We computed density and minimum optical phonon frequency with PBE+D3(BJ) in VASP for 9 crystals of four elements, and the table gives the results.

```
crystal           density (g/cm³)  min. optical phonon at Γ (cm⁻¹)
AlGaB2N4 (P-6m2)              3.2                          -234.92
LiNbSb2O6 (P4mm)              5.1                          -117.61
LiTlSO (P4/nmm)               6.8                           -96.85
SrZrI2O2 (P4mm)               5.6                           -33.29
SrPbAsI (Pmm2)                4.6                           -30.36
Sb2Te2ICl (P3m1)              5.6                            22.76
SbAsTe2Se (R3m)               6.4                            51.53
ZrHfSe3S (Pm)                 6.3                            64.28
WMoTe2S2 (Cm)                 8.1                            97.15
```

The density and the minimum optical phonon frequency move in the same direction for most of these crystals, with a higher density generally meaning a higher minimum optical phonon frequency. The tendency does not hold for LiTlSO and Sb2Te2ICl. The density is 6.8 g/cm³ for LiTlSO and 5.6 g/cm³ for Sb2Te2ICl, while the minimum optical phonon frequency is -96.85 cm⁻¹ and 22.76 cm⁻¹ respectively, so the minimum optical phonon frequency of LiTlSO is lower. A quick reading tip for the table: negative entries are imaginary frequencies, and any imaginary frequency tells us this form of the structure is not stable.